## Substitution energy, change in volume per atom and distance to the site's neighbours across silicon-doped crystals

Below are substitution energy, change in volume per atom and distance to the site's neighbours of 9 silicon-doped crystals. None of the values is measured. They were computed in VASP with PBE.

```
crystal	crystal structure	defect	substitution energy (eV)	change in volume (%)	mean distance to neighbours (Å)
BP	I-4m2	Si-doped, +1.5% biaxial strain in the (001) plane, cell of 32 atoms	2.1	1.304	2.195
Al4W	Cm	Si-doped, cell of 30 atoms	0.0	-0.519	2.775
PdIrGe	P-62m	Si-doped, cell of 27 atoms	-0.8	-0.619	2.556
Al5GaN6	R3	Si-doped, cell of 48 atoms	2.8	0.405	1.791
AlIn2As3	I-4m2	Si-doped, cell of 30 atoms	1.7	0.547	2.465
GaInAsP	Pm	Si-doped, cell of 24 atoms	1.3	-0.434	2.529
HfTa2AlC2	P-6m2	Si-doped, cell of 36 atoms	0.3	-0.649	2.994
AlIn	R-3m	Si-doped, cell of 32 atoms	0.5	-1.681	3.041
GeC7	P-43m	Si-doped, cell of 64 atoms	-2.2	-0.505	1.767
```

For change in volume per atom, Si-doped BP leads with 1.304 %. Si-doped AlIn comes last with -1.681 %. The trend is negative. A larger distance to the site's neighbours usually comes with a smaller change in volume per atom. Not every pair fits. For Si-doped AlIn2As3, the distance to the site's neighbours is 2.465 Å, larger than the 1.767 Å of Si-doped GeC7. Its change in volume per atom of 0.547 % is larger than the -0.505 % of Si-doped GeC7.